Here are 8 crystals with the rock-salt structure that contain boron with their densities, calculated with PBE using the unnamed plane-wave code. Only the mean atomic mass is not a result of the calculations, since it follows from the formula.

```
crystal,mean atomic mass (u),density (g/cm³)
PbB,109,10.0
BAs,43,5.8
HfB,95,11.1
LaB,75,5.5
BN,12,3.8
NaB,17,1.4
BP,21,3.4
AuB,104,13.2
```

- Looking at density, AuB comes out highest at 13.2 g/cm³ and NaB lowest at 1.4 g/cm³.
- On the whole, the mean atomic mass rises with the density in this table.
- BAs doesn't follow this. Its density is higher than that of LaB (5.8 g/cm³ against 5.5 g/cm³), yet its mean atomic mass, 43 u, is lower than the 75 u of LaB.
- It may look odd that LaB is less dense than BAs when its atoms are heavier. They just take up more room, 22.80 Å³ per atom against 12.28 Å³, and density is mass divided by that volume.
- There is no steady trend in the density down the group in BN 3.8 g/cm³, BP 3.4 g/cm³, BAs 5.8 g/cm³.